Below are 9 films that contain nitrogen with their electron affinity, surface energy, ionisation energy and minimum direct gap. Each value was computed in GPAW at the PBEsol level.

```
crystal        crystal structure    film  electron affinity (eV)  surface energy (J/m²)  ionisation energy (eV)  minimum direct gap (eV)
RbC2N3(100)                 Pbcm   8.6 Å                    1.75                  0.171                   6.265                      4.5
NbNO(100)                 I4_1md   3.9 Å                    5.01                  0.608                   6.841                      2.0
TaNO(110)                   C2/m  11.1 Å                    4.36                  0.940                   6.486                      2.2
YSc2InN4(100)             I4/mmm   9.3 Å                    2.81                  1.035                   3.746                      0.9
ScInN2(100)                 C2/m   6.9 Å                    2.79                  1.055                   4.135                      1.9
ZnSnN2(11-20)               P3m1   3.4 Å                    4.64                  1.108                   5.504                      1.1
ZnSiN2(11-20)                R3m   7.6 Å                    4.31                  1.287                   5.565                      1.3
InN(11-20)              wurtzite   5.3 Å                    4.88                  1.499                   5.296                      0.4
ScAlN2(11-20)               R-3m   7.6 Å                    3.08                  2.968                   3.708                      0.8
```

A higher surface energy usually goes with a smaller minimum direct gap in this table. Not all pairs follow the trend. ZnSiN2(11-20) has a higher surface energy than YSc2InN4(100) (1.287 J/m² vs. 1.035 J/m²). Its minimum direct gap is larger, though: 1.3 eV vs. 0.9 eV. Mean surface energy: 1.686 J/m² for the 3 crystals that contain scandium, 0.935 J/m² for the others. Top of the range in surface energy: ScAlN2(11-20), 2.968 J/m². Bottom: RbC2N3(100), 0.171 J/m².